### Data set: minimum direct gap and volume per atom of crystals that contain lithium

We calculate the minimum direct gap and volume per atom of 8 crystals that contain lithium with SCAN, running VASP 6.6.1, and collect the results in this table. The mean atomic mass column needs only the formula of each crystal, not a calculation.

| crystal | minimum direct gap (eV) | mean atomic mass (u) | volume per atom (Å³) |
|---|---|---|---|
| LiTlO2 (I4_1/amd) | 1.664 | 60.8 | 11.84 |
| LiSbO3 (R-3) | 3.918 | 35.3 | 11.20 |
| LiGaO2 (I4_1/amd) | 4.481 | 27.2 | 8.62 |
| Sr2Li2Mg2O5 (P-3m1) | 4.054 | 28.9 | 11.62 |
| LiNbO3 (P4/mbm) | 2.334 | 29.6 | 11.56 |
| Li2Mg2Pb2O5 (P-3m1) | 0.728 | 50.6 | 11.74 |
| NaLiTaNbO6 (R3) | 3.740 | 40.0 | 11.37 |
| Li2PbO2 (C2/c) | 2.826 | 50.6 | 14.18 |

- In most cases, a crystal whose minimum direct gap is larger has a lower mean atomic mass.
- NaLiTaNbO6 breaks the pattern relative to LiNbO3. Its minimum direct gap is larger (3.740 eV against 2.334 eV), while its mean atomic mass is higher (40.0 u against 29.6 u).
- Li2Mg2Pb2O5 shows the smallest minimum direct gap (0.728 eV), while LiGaO2 shows the largest (4.481 eV).